For this report I calculated the densities of states near the Fermi level of 11 crystals that contain caesium, using PBEsol in ABINIT, and the results are gathered in the table below. The mean atomic mass is fixed by the formula, so it is not one of the calculated results.

| crystal | structure | DOS within 0.2 eV of the Fermi level (states/eV per atom) | mean atomic mass (u) |
|---|---|---|---|
| Cs2PbClF6 | Fm-3m | 0.88 | 62 |
| Cs2AgAsCl6 | P4/mmm | 0.12 | 66 |
| Cs2TeBrF6 | Fm-3m | 0.40 | 59 |
| CsAu2 | P6/mmm | 0.21 | 176 |
| Cs2WCl6 | Fm-3m | 1.33 | 74 |
| Cs3Rb | Fm-3m | 1.07 | 121 |
| CsNbS3 | cubic perovskite | 0.40 | 64 |
| CsWN2F | P4/mmm | 0.37 | 73 |
| Cs2LiAsI6 | P4/mmm | 0.35 | 111 |
| Cs2LiMnF6 | Fm-3m | 0.47 | 44 |
| CsNbSe3 | cubic perovskite | 0.46 | 93 |

Cs2WCl6 comes out with the highest density of states near the Fermi level in the table, 1.33 states/eV per atom, whilst Cs2AgAsCl6 has the lowest density of states near the Fermi level, 0.12 states/eV per atom. No clear trend links the mean atomic mass to the density of states near the Fermi level in this set of results.